### Crystals of space group Amm2: longitudinal speed of sound, mean nearest-neighbour distance, Young's modulus and Debye temperature

For 6 crystals of space group Amm2, the table gives longitudinal speed of sound, mean nearest-neighbour distance, Young's modulus and Debye temperature. Everything in it was computed with PBE in VASP.

| crystal | longitudinal speed of sound (km/s) | mean nearest-neighbour distance (Å) | Young's modulus (GPa) | elastic Debye temperature (K) |
|---|---|---|---|---|
| TaW2CN2 | 6.644 | 2.2068 | 578.47 | 586.3 |
| Ga4SbAsP2 | 4.942 | 2.4490 | 98.36 | 334.2 |
| ZrTiPb2O6 | 3.588 | 2.0261 | 69.39 | 257.5 |
| AlIn3Sb2P2 | 4.178 | 2.5951 | 64.87 | 247.7 |
| Ca2ZnPt | 3.578 | 2.8228 | 53.99 | 217.7 |
| Mg4TeS3 | 5.227 | 2.5094 | 46.42 | 292.7 |

Of all the crystals listed, Ca2ZnPt has the largest mean nearest-neighbour distance and ZrTiPb2O6 the smallest mean nearest-neighbour distance: 2.8228 Å and 2.0261 Å, respectively. Going up in Debye temperature, the mean nearest-neighbour distance mostly goes down: a higher Debye temperature tends to come with a smaller mean nearest-neighbour distance. One exception is Ga4SbAsP2 compared with ZrTiPb2O6: the Debye temperature of Ga4SbAsP2 is higher (334.2 K against 257.5 K), but its mean nearest-neighbour distance is larger, at 2.4490 Å against 2.0261 Å.